Point defects in crystals that contain oxygen: maximum atomic spin moment and maximum gap near the Fermi level

For 11 point defects in crystals that contain oxygen, the maximum atomic spin moment and maximum gap near the Fermi level were calculated with PBEsol+U, using SIESTA. The results are given in the following table. The crystal structures had been relaxed beforehand with PBEsol.

```
crystal     crystal structure                                                                     defect  max. spin moment of an atom (μB)  max. gap near the Fermi level (eV)
ZrTi3O8                    Cm                                 Ti vacancy (site 3 of 3), cell of 35 atoms                               0.7                                1.87
Sr2TiO4                  Immm     Ti vacancy, −0.75% biaxial strain in the (100) plane, cell of 34 atoms                               0.6                                2.99
ZrHfTi2O8                  P2                                 Ti vacancy (site 2 of 2), cell of 23 atoms                               0.6                                2.83
ZnNi3O4                  R-3m                        O vacancy (next to 4 Ni and 2 Zn), cell of 31 atoms                               1.6                                1.75
ZrHfTiGeO8                 Pm                                                                    6.25% N                               0.7                                1.09
MgZnCdO3                   Cm                                                 Ni-doped, cell of 36 atoms                               1.7                                0.25
ScAlCu2O4                P2/m                                           O interstitial, cell of 33 atoms                               0.4                                0.92
Na3VO4                  I-42m  H interstitial, +2.4% biaxial strain in the (001) plane, cell of 33 atoms                               0.9                                2.28
LiMgVO4                  Cmcm                                         Mg-on-V antisite, cell of 28 atoms                               0.7                                2.67
TiSiO4                   P321                                                                    12.5% N                               0.8                                2.96
MnH4Cl2O2                C2/m                                                 Al-doped, cell of 36 atoms                               4.4                                2.55
```

Of the crystals in the table, the Ti vacancy in Sr2TiO4 had the largest maximum gap near the Fermi level, at 2.99 eV, and Ni-doped MgZnCdO3 the smallest, at 0.25 eV. The maximum gap near the Fermi level did not follow the maximum atomic spin moment in any recognizable way among these crystals.